## Results for crystals of space group R3 that contain oxygen: volume per atom and elastic constant C33

The table lists volume per atom and elastic constant C33 for 18 crystals of space group R3 that contain oxygen, calculated with MACE-MPA-0+D3(BJ) in MACE.

```
crystal	volume per atom (Å³)	C33 (GPa)
TiZn2GeO6	10.301	242.78
YAlGa2O6	10.351	232.63
LaScAl2O6	10.465	305.41
LaAl2GaO6	10.492	327.91
LuGa3O6	10.637	252.43
HfZn2GeO6	10.857	204.40
ScGa2InO6	10.981	228.13
Sc2GaInO6	11.541	240.21
MgZnSn2O6	11.548	227.87
AlIn3O6	11.682	241.00
LiTaNbAgO6	11.697	200.74
LaGaB2O6	11.782	137.72
LaScAlBiO6	12.230	206.57
KLiTaNbO6	12.479	206.11
KLiNb2O6	12.665	183.79
GaBi3O6	14.706	83.87
Ce2CdSnO6	15.384	60.51
SnPbBi2O6	15.834	69.58
```

In most pairs of crystals, the one with the higher elastic constant C33 has the smaller volume per atom. The tendency does not hold for AlIn3O6 and HfZn2GeO6. Although the elastic constant C33 of AlIn3O6 is higher (241.00 GPa compared with 204.40 GPa), its volume per atom of 11.682 Å³ is larger than the 10.857 Å³ of HfZn2GeO6. The largest volume per atom in the table belongs to SnPbBi2O6 (15.834 Å³), the smallest to TiZn2GeO6 (10.301 Å³).